## Table of calculated maximum atomic spin moment and formation energy for crystals of space group Cmme

The table below lists the maximum atomic spin moment and formation energy of 8 crystals of space group Cmme, calculated with PBE in VASP.

| crystal | max. spin moment of an atom (μB) | formation energy (eV/atom) |
|---|---|---|
| FeAuTeO | 3.37 | -0.31 |
| FeAuSO | 3.46 | -0.19 |
| HfVCo7 | 1.30 | -0.12 |
| FeCo | 2.52 | 0.01 |
| Fe4PdRu | 2.74 | 0.11 |
| CoCu | 1.73 | 0.12 |
| CoRu | 1.78 | 0.38 |
| PdRuOs4 | 0.64 | 0.59 |

Crystals with a higher formation energy tend to have a smaller maximum atomic spin moment, although the relation is not strict. The tendency does not hold for Fe4PdRu and HfVCo7: with 0.11 eV/atom the formation energy of Fe4PdRu is higher than the -0.12 eV/atom of HfVCo7, while the maximum atomic spin moment of Fe4PdRu, 2.74 μB, is larger than that of HfVCo7, 1.30 μB.

The formation energy ranges from -0.31 eV/atom for FeAuTeO to 0.59 eV/atom for PdRuOs4. The 3 crystals that contain ruthenium have a mean formation energy of 0.36 eV/atom, compared with -0.10 eV/atom for the remaining ones.